## Crystals of space group Amm2: bulk modulus and estimated Vickers hardness

The data cover 9 crystals of space group Amm2. For each one the table gives the bulk modulus and estimated Vickers hardness. We calculated them with PET-OMat-S, using UPET.

| crystal | bulk modulus (GPa) | estimated Vickers hardness (GPa) |
|---|---|---|
| Si5Ge3 | 74 | 8.21 |
| Ga4SbAs3 | 54 | 5.18 |
| Ga3InSb3As | 44 | 3.95 |
| Al4PN3 | 140 | 11.68 |
| Si5GeSnC | 78 | 4.31 |
| AlB3As4 | 103 | 11.05 |
| Al3GaSb4 | 49 | 4.33 |
| Al2Ga2AsP3 | 75 | 6.86 |
| AlB3P4 | 123 | 13.45 |

Among these crystals, the bulk modulus of Al4PN3 is highest, at 140 GPa. The bulk modulus of Ga3InSb3As is lowest, at 44 GPa. Crystals with a higher bulk modulus mostly have a higher estimated Vickers hardness as well. There are exceptions. The trend does not hold for Si5GeSnC and Si5Ge3. Bulk modulus: 78 GPa for Si5GeSnC, 74 GPa for Si5Ge3. Estimated Vickers hardness: 4.31 GPa for Si5GeSnC, 8.21 GPa for Si5Ge3. So Si5GeSnC has the higher bulk modulus, but its estimated Vickers hardness is lower. The 3 crystals that contain antimony have a mean bulk modulus of 49 GPa. The others have a mean of 99 GPa.